## Crystals of space group I4mm that contain bromine: mean nearest-neighbour distance, lattice parameter c and band gap

I calculated the mean nearest-neighbour distance, lattice parameter c and band gap of 9 crystals of space group I4mm that contain bromine with r2SCAN in VASP, and the results are in the table below.

<table>
<tr><th>crystal</th><th>mean nearest-neighbour distance (Å)</th><th>c (Å)</th><th>band gap (eV)</th></tr>
<tr><td>K2WBr5Cl</td><td>2.732</td><td>10.02</td><td>0.0</td></tr>
<tr><td>Cs2NiBrCl5</td><td>2.567</td><td>10.03</td><td>0.7</td></tr>
<tr><td>K2WBrCl5</td><td>2.631</td><td>10.05</td><td>0.0</td></tr>
<tr><td>K2SnI4BrCl</td><td>2.977</td><td>10.37</td><td>0.8</td></tr>
<tr><td>Li6VBr7Cl</td><td>2.646</td><td>10.91</td><td>2.4</td></tr>
<tr><td>Cs2SnBr5Cl</td><td>2.863</td><td>10.94</td><td>1.9</td></tr>
<tr><td>Cs2SnI4BrCl</td><td>3.024</td><td>11.36</td><td>0.8</td></tr>
<tr><td>Hg2IBr</td><td>2.634</td><td>11.53</td><td>2.1</td></tr>
<tr><td>Cs2AgBiI5Br</td><td>3.198</td><td>11.79</td><td>1.2</td></tr>
</table>

Crystals with a larger lattice parameter c mostly have a larger band gap as well. Cs2AgBiI5Br and Li6VBr7Cl go against this. The lattice parameter c of Cs2AgBiI5Br is larger (11.79 Å against 10.91 Å), but its band gap is smaller than that of Li6VBr7Cl (1.2 eV against 2.4 eV). The 3 crystals that contain potassium have a mean band gap of 0.3 eV, the others one of 1.5 eV.